Table of lattice parameter a and minimum direct gap for crystals of space group P-4m2 that contain sulfur

For each of 12 crystals of space group P-4m2 that contain sulfur, the table gives lattice parameter a and minimum direct gap. The values come from calculations with LDA, carried out in CP2K 2026.2.

| crystal | a (Å) | minimum direct gap (eV) |
|---|---|---|
| Mg2SeS | 4.09 | 2.53 |
| Ca2SO | 4.53 | 2.20 |
| Zn3CdS4 | 3.82 | 1.59 |
| Zn2SeS | 3.85 | 1.52 |
| ZrSO | 3.70 | 1.35 |
| SiSnS4 | 3.49 | 1.31 |
| Zn3HgS4 | 3.82 | 1.06 |
| TiSiS4 | 3.39 | 1.06 |
| MgHgS2 | 4.10 | 0.97 |
| Zn2TeS | 4.02 | 0.86 |
| HgPbS2 | 4.30 | 0.77 |
| Cd2TeS | 4.34 | 0.36 |

The largest minimum direct gap in the table belongs to Mg2SeS (2.53 eV), the smallest minimum direct gap to Cd2TeS (0.36 eV). No clear relation between lattice parameter a and minimum direct gap is seen in this table. Although Mg2SeS and MgHgS2 are close in lattice parameter a, at 4.09 Å and 4.10 Å, they differ clearly in minimum direct gap, at 2.53 eV and 0.97 eV.